Density and band gap across crystals that contain yttrium

Values for density and band gap of 8 crystals that contain yttrium come from HSE06 calculations run in the unnamed plane-wave code.

| crystal | density (g/cm³) | band gap (eV) |
|---|---|---|
| YCuSO (P4/nmm) | 5.457 | 2.7 |
| YScCO (P6_3mc) | 4.392 | 2.2 |
| Y3Sc2InN6 (C2/m) | 5.832 | 1.7 |
| Y3Sc2GaN6 (C2/m) | 5.559 | 1.5 |
| Y3Sc2AlN6 (C2/m) | 5.167 | 1.3 |
| YScAsTe (Cm) | 5.646 | 0.0 |
| Y2AsTe (R-3m) | 5.912 | 0.0 |
| YTe (WC type) | 6.142 | 0.0 |

Crystals with a larger band gap mostly have a lower density. Y3Sc2InN6 and Y3Sc2AlN6 go against this: Y3Sc2InN6 has the larger band gap (1.7 eV vs 1.3 eV), yet its density is higher (5.832 g/cm³ vs 5.167 g/cm³). The band gap grows steadily down the group: Y3Sc2AlN6 1.3 eV, Y3Sc2GaN6 1.5 eV, Y3Sc2InN6 1.7 eV.